### Gap between filled and empty levels and defect formation energy of point defects in crystals that contain selenium

Listed are 14 point defects in crystals that contain selenium with their gap between filled and empty levels and defect formation energy, as calculated with PBE+D3(BJ) in GPAW.

| crystal | crystal structure | defect | gap between filled and empty levels (eV) | defect formation energy (eV) |
|---|---|---|---|---|
| HfSeS | P3m1 | Hf vacancy (next to 6 Se), cell of 35 atoms | 0.000 | 7.0 |
| WMoSe2S2 | P-6m2 | F interstitial, cell of 25 atoms | 0.000 | 0.9 |
| W2Se3S | P-6m2 | Se-on-W antisite (site 1 of 3), cell of 36 atoms | 0.000 | 4.9 |
| Mo2SeS3 | P-3m1 | Mo interstitial, cell of 37 atoms | 0.000 | 3.1 |
| ZrTiSe2S2 | P3m1 | S vacancy (next to 3 Zr), −3% biaxial strain in the (0001) plane, cell of 23 atoms | 0.000 | 3.4 |
| GeSnSe3S | Pm | Se vacancy (site 2 of 6), cell of 23 atoms | 0.000 | 1.3 |
| Bi6TeSe5 | P3m1 | Se-on-Bi antisite (site 1 of 6), cell of 36 atoms | 0.000 | -0.4 |
| Sn2SeS3 | P3m1 | Se vacancy, +1% biaxial strain in the (0001) plane, cell of 23 atoms | 0.116 | 1.5 |
| GaSe | R3m | Se interstitial, +2% biaxial strain in the (0001) plane, cell of 65 atoms | 0.262 | 0.7 |
| Sb2Te2Se | P1 | Te vacancy (site 2 of 4), cell of 29 atoms | 0.333 | 1.6 |
| GaInSe2 | P-6m2 | Se vacancy (next to 3 In), cell of 31 atoms | 0.346 | 2.1 |
| Ga8Se5S3 | P3m1 | S vacancy (site 1 of 3), cell of 47 atoms | 0.469 | 3.3 |
| W3MoSe5S3 | P3m1 | S vacancy (site 2 of 3), cell of 35 atoms | 0.513 | 3.7 |
| SiSe2 | Ibam | O interstitial, cell of 37 atoms | 1.576 | -1.3 |

The Hf vacancy in HfSeS has the highest defect formation energy in the table, at 7.0 eV, and the O interstitial in SiSe2 the lowest, at -1.3 eV. Defect formation energy and gap between filled and empty levels are not clearly related in these crystals. The mean defect formation energy is 3.2 eV for the 9 crystals that contain sulfur and 0.5 eV for the remainder.